Calculated bulk modulus, longitudinal speed of sound, Young's modulus and mean nearest-neighbour distance for 19 crystals of space group Cm that contain sulfur are tabulated here. Method: MACE-MPA-0+D3(BJ), program: MACE 0.3.16.

| crystal | bulk modulus (GPa) | longitudinal speed of sound (km/s) | Young's modulus (GPa) | mean nearest-neighbour distance (Å) |
|---|---|---|---|---|
| Rb2KNaS6 | 20.6 | 3.5 | 22.43 | 2.507 |
| Na4TiZn2SnSe6S2 | 33.0 | 3.4 | 28.12 | 2.504 |
| In3Sb3Te4SeS4 | 31.6 | 2.8 | 30.92 | 2.748 |
| Hg7Te5SeS | 38.7 | 2.7 | 31.83 | 2.731 |
| Hg7Te5S2 | 38.9 | 2.7 | 31.83 | 2.705 |
| Cd4TeSe2S | 44.0 | 3.3 | 33.13 | 2.632 |
| Cd4Te2SeS | 43.8 | 3.3 | 33.60 | 2.650 |
| Mg2Cd6Te3Se4S | 43.2 | 3.5 | 34.63 | 2.621 |
| CdHgS2 | 56.3 | 3.5 | 34.97 | 2.550 |
| Mg2Cd6TeSe4S3 | 46.6 | 3.7 | 36.02 | 2.569 |
| Zn3Cd5S8 | 63.5 | 4.4 | 51.56 | 2.409 |
| La4C4SO3 | 75.5 | 4.5 | 52.03 | 2.024 |
| BeSnS2 | 39.4 | 4.1 | 52.14 | 2.202 |
| La4C4S3O | 74.4 | 4.6 | 55.63 | 2.157 |
| Li4Sn2SO5 | 54.2 | 4.7 | 64.37 | 1.990 |
| Lu4S5O | 81.5 | 4.1 | 77.30 | 2.467 |
| Zr3Hf3S2N6O | 168.1 | 5.6 | 177.83 | 2.185 |
| Zr3Hf3SN6O2 | 188.6 | 5.8 | 188.80 | 2.165 |
| Li4Nb4SO7 | 152.4 | 6.9 | 198.07 | 2.126 |

Mean longitudinal speed of sound: 5.2 km/s for the 7 crystals that contain oxygen, 3.4 km/s for the rest. The longitudinal speed of sound tends to fall as the mean nearest-neighbour distance rises, with some exceptions. Not every pair follows this. For Mg2Cd6TeSe4S3 the mean nearest-neighbour distance is 2.569 Å, for Na4TiZn2SnSe6S2 it is 2.504 Å, yet the longitudinal speed of sound of Mg2Cd6TeSe4S3, at 3.7 km/s, is higher than the 3.4 km/s of Na4TiZn2SnSe6S2.